# Volume per atom, formation energy and density computed for crystals of two elements

This table contains calculated values of volume per atom, formation energy and density for 9 crystals of two elements. The calculations used LDA and were carried out in the unnamed code. The mean atomic mass is not a calculated result. It follows directly from the chemical formula.

```
crystal             volume per atom (Å³)  formation energy (eV/atom)  mean atomic mass (u)  density (g/cm³)
PbSe (zinc blende)                  37.7                      -0.217                143.09              6.3
PbS (zinc blende)                   33.9                      -0.250                119.63              5.9
CsH (rock salt)                     28.4                      -0.290                 66.96              3.9
Ti3Al (P6_3/mmc)                    15.6                      -0.293                 42.65              4.5
HfSi2 (Cmcm)                        15.5                      -0.670                 78.22              8.4
Ta2Si (I4/mcm)                      15.5                      -0.586                129.99             13.9
TiSi2 (Cmcm)                        13.6                      -0.680                 34.68              4.2
FeSi2 (P4/mmm)                      11.8                      -0.557                 37.34              5.2
BeS (rock salt)                     11.8                      -0.640                 20.54              2.9
```

The data show a tendency for a larger volume per atom to go with a higher formation energy. HfSi2 and FeSi2 deviate from this tendency. HfSi2 has the larger volume per atom of the two (15.5 Å³ against 11.8 Å³), yet its formation energy is lower than that of FeSi2 (-0.670 eV/atom against -0.557 eV/atom). Ti3Al and HfSi2 have nearly the same volume per atom (15.6 Å³ and 15.5 Å³) but clearly different formation energies (-0.293 eV/atom and -0.670 eV/atom). Of all entries, PbSe has the highest formation energy, -0.217 eV/atom, and TiSi2 the lowest, -0.680 eV/atom.